Films that contain cadmium, with calculated minimum direct gap and electron affinity

For 10 films that contain cadmium, the minimum direct gap and electron affinity given here were computed at the PBEsol level using Quantum ESPRESSO.

```json
[
  {"crystal": "ZnCdO2(11-20)", "crystal structure": "R3m", "film": "6.7 Å", "minimum direct gap (eV)": 0.88, "electron affinity (eV)": 4.9},
  {"crystal": "CdHg4Te5(100)", "crystal structure": "I-4m2", "film": "9.2 Å", "minimum direct gap (eV)": 0.68, "electron affinity (eV)": 4.3},
  {"crystal": "Cd5TeSeS3(11-20)", "crystal structure": "R3m", "film": "6.4 Å", "minimum direct gap (eV)": 1.55, "electron affinity (eV)": 4.1},
  {"crystal": "ZnCd3Se2S2(010)", "crystal structure": "Cm", "film": "6.2 Å", "minimum direct gap (eV)": 1.97, "electron affinity (eV)": 4.0},
  {"crystal": "Cd2SeS(11-20)", "crystal structure": "R3m", "film": "4.2 Å", "minimum direct gap (eV)": 1.97, "electron affinity (eV)": 3.9},
  {"crystal": "MgCd4Se4S(100)", "crystal structure": "Imm2", "film": "4.3 Å", "minimum direct gap (eV)": 1.98, "electron affinity (eV)": 3.8},
  {"crystal": "Zn2Cd3S5(010)", "crystal structure": "Cm", "film": "4.0 Å", "minimum direct gap (eV)": 2.27, "electron affinity (eV)": 3.7},
  {"crystal": "CdSnTeSe(11-20)", "crystal structure": "R3m", "film": "4.3 Å", "minimum direct gap (eV)": 1.88, "electron affinity (eV)": 3.7},
  {"crystal": "ZnCd3Se3S(010)", "crystal structure": "Cm", "film": "4.2 Å", "minimum direct gap (eV)": 2.31, "electron affinity (eV)": 3.7},
  {"crystal": "CdPbO2(010)", "crystal structure": "P2_1/m", "film": "4.0 Å", "minimum direct gap (eV)": 2.51, "electron affinity (eV)": 2.8}
]
```

The largest electron affinity in the table belongs to ZnCdO2(11-20) (4.9 eV), and the smallest to CdPbO2(010) (2.8 eV). Taken as a whole, the entries with a larger electron affinity show a smaller minimum direct gap in most cases. The trend does not hold for MgCd4Se4S(100) and CdSnTeSe(11-20). Although the electron affinity of MgCd4Se4S(100) is larger (3.8 eV compared with 3.7 eV), its minimum direct gap of 1.98 eV is larger than the 1.88 eV of CdSnTeSe(11-20).